# Crystals that contain lanthanum, calculated formation energy and volume per atom

The formation energy and volume per atom given here for 16 crystals that contain lanthanum come from MACE-MPA-0 calculations in MACE 0.3.16. Calculations of this kind do not show whether all of these crystals can be made. Some exist only on paper.

| crystal | structure | formation energy (eV/atom) | volume per atom (Å³) |
|---|---|---|---|
| LaAlAsP | P3m1 | -0.561 | 28.4 |
| LaIn2Ni | Cmmm | -0.442 | 24.2 |
| NaLaTi2Se6 | Amm2 | -1.184 | 25.5 |
| ThLaZn4 | Pmma | -0.321 | 22.1 |
| LaAl2 | Cmmm | -0.333 | 23.5 |
| La2MgTiO6 | P2_1/c | -3.431 | 12.5 |
| La4InTe3 | I4/mmm | -1.339 | 34.5 |
| La2YScO6 | P4/mmm | -3.293 | 14.9 |
| NaLaPb2O6 | I-42m | -1.709 | 14.9 |
| Na2La2Si3O10 | I4/mmm | -2.860 | 11.2 |
| KLaHf2S6 | P4/mmm | -1.595 | 24.2 |
| LaLu4Y3O12 | Pm | -3.718 | 13.9 |
| LaYMgO4 | Aem2 | -3.305 | 13.4 |
| LiLaSO | P4/nmm | -2.552 | 17.6 |
| Ba2LaNbO6 | Amm2 | -3.034 | 18.4 |
| NaLaZrHfO6 | Cm | -3.368 | 13.7 |

ThLaZn4 has the highest formation energy in the table (-0.321 eV/atom), LaLu4Y3O12 the lowest formation energy (-3.718 eV/atom). A higher formation energy tends to go with a larger volume per atom. Against this, ThLaZn4 has a higher formation energy than La4InTe3 (-0.321 eV/atom against -1.339 eV/atom) but a smaller volume per atom (22.1 Å³ against 34.5 Å³). The same reversal holds for Na2La2Si3O10 relative to LaLu4Y3O12: a higher formation energy (-2.860 eV/atom against -3.718 eV/atom) together with a smaller volume per atom (11.2 Å³ against 13.9 Å³). Averaged over the 9 crystals that contain oxygen, the formation energy is -3.030 eV/atom. Over the others it is -0.825 eV/atom.